This table gives the defect formation energy and maximum shift of a host atom for 9 gallium interstitials. The values come from calculations with PET-OMat-S+D3(BJ), done in UPET 0.3.1.

```json
[
  {"crystal": "Ga2CS", "crystal structure": "Cm", "defect": "Ga interstitial, +3.6% biaxial strain in the (10-10) plane, cell of 33 atoms", "defect formation energy (eV)": 2.2, "max. shift of a host atom (Å)": 0.2},
  {"crystal": "Ga2AsP", "crystal structure": "R3m", "defect": "Ga interstitial, cell of 29 atoms", "defect formation energy (eV)": 2.8, "max. shift of a host atom (Å)": 0.2},
  {"crystal": "GaIn3TeSe3", "crystal structure": "P3m1", "defect": "Ga interstitial, cell of 33 atoms", "defect formation energy (eV)": 0.8, "max. shift of a host atom (Å)": 0.2},
  {"crystal": "Ga2TeSe", "crystal structure": "P3m1", "defect": "Ga interstitial, cell of 49 atoms", "defect formation energy (eV)": 0.8, "max. shift of a host atom (Å)": 0.2},
  {"crystal": "Al5GaSb4P2", "crystal structure": "Cm", "defect": "Ga interstitial, cell of 37 atoms", "defect formation energy (eV)": 1.1, "max. shift of a host atom (Å)": 0.1},
  {"crystal": "AlGa2AsP2", "crystal structure": "P3m1", "defect": "Ga interstitial, cell of 25 atoms", "defect formation energy (eV)": 2.9, "max. shift of a host atom (Å)": 0.2},
  {"crystal": "Ga4SeS3", "crystal structure": "P3m1", "defect": "Ga interstitial, cell of 33 atoms", "defect formation energy (eV)": 1.2, "max. shift of a host atom (Å)": 0.3},
  {"crystal": "GaAs", "crystal structure": "wurtzite", "defect": "Ga interstitial, cell of 37 atoms", "defect formation energy (eV)": 2.4, "max. shift of a host atom (Å)": 0.1},
  {"crystal": "GaInN2", "crystal structure": "Cm", "defect": "Ga interstitial, cell of 37 atoms", "defect formation energy (eV)": 4.9, "max. shift of a host atom (Å)": 0.2}
]
```

If only the 3 crystals that contain selenium are counted, the mean defect formation energy is 0.9 eV. The other crystals give a mean of 2.7 eV. The data give no clear trend between the defect formation energy and the maximum shift of a host atom.